This table lists the surface energy, work function and mean nearest-neighbour distance of 7 films with (001) faces. The values were calculated with PBE+D3 in CP2K 2026.2.

| crystal | crystal structure | film | surface energy (J/m²) | work function (eV) | mean nearest-neighbour distance (Å) |
|---|---|---|---|---|---|
| Sr2CuO3(001) | Immm | 12.7 Å | 0.833 | 2.052 | 2.1586 |
| Ge5Pb(001) | C2/m | 9.8 Å | 0.943 | 4.166 | 2.5593 |
| CuAuSn2(001) | Pnnm | 8.6 Å | 1.022 | 4.470 | 2.6989 |
| LaSi(001) | Pnma | 5.9 Å | 1.235 | 2.872 | 2.7139 |
| LiAg2(001) | P2/m | 6.7 Å | 1.262 | 4.036 | 2.7788 |
| GeO2(001) | I4_1/amd | 9.1 Å | 1.961 | 6.872 | 1.9104 |
| LaB12(001) | Fm-3m | 7.6 Å | 3.709 | 4.743 | 1.7599 |

Of all crystals in the table, GeO2(001) has the largest work function, at 6.872 eV. Sr2CuO3(001) has the smallest work function, at 2.052 eV. Most crystals with a larger work function also show a higher surface energy. This does not have to hold for every pair. One exception can be seen when Ge5Pb(001) is compared with LaSi(001). Ge5Pb(001) has the larger work function, 4.166 eV against 2.872 eV. But its surface energy is lower, 0.943 J/m² against 1.235 J/m².